## Calculated band gap, mean nearest-neighbour distance and density of crystals that contain arsenic

For 11 crystals that contain arsenic, the table gives band gap, mean nearest-neighbour distance and density. The values come from GFN1-xTB calculations that I run in tblite 0.8.0. The column with the mean atomic mass needs no calculation beyond the formula.

```
crystal        structure  mean atomic mass (u)  band gap (eV)  mean nearest-neighbour distance (Å)  density (g/cm³)
B3AsN2              Imm2                    23           3.03                                1.652              4.6
B5As2N3             Imm2                    25           1.36                                1.655              4.8
AlB4As4N             R3m                    38           1.07                                1.939              5.0
AlGaB10As2N10         P1                    21           0.63                                1.542              2.8
AlB5As3N3             Cm                    29           0.21                                1.737              4.6
GaB3As2N2             Cm                    35           0.00                                1.682              4.5
GaB5As2N4           Amm2                    27           0.00                                1.588              3.7
B6AsN5              Amm2                    17           0.00                                1.491              3.0
GaB5AsN5            P3m1                    22           0.00                                1.656              3.9
AuB3As3               Pm                    65           0.00                                1.878              5.8
AlB7As8            P-6m2                    44           0.00                                1.968              4.2
```

- The mean atomic mass and the mean nearest-neighbour distance mostly go together. A higher mean atomic mass usually comes with a larger mean nearest-neighbour distance.
- Compare GaB5As2N4 with GaB5AsN5. The mean atomic mass is 27 u for GaB5As2N4 and 22 u for GaB5AsN5. The mean nearest-neighbour distance is 1.588 Å and 1.656 Å. So GaB5As2N4 has the higher mean atomic mass and yet the smaller mean nearest-neighbour distance.
- AlB7As8 has the largest mean nearest-neighbour distance in the table, 1.968 Å, and B6AsN5 the smallest, 1.491 Å.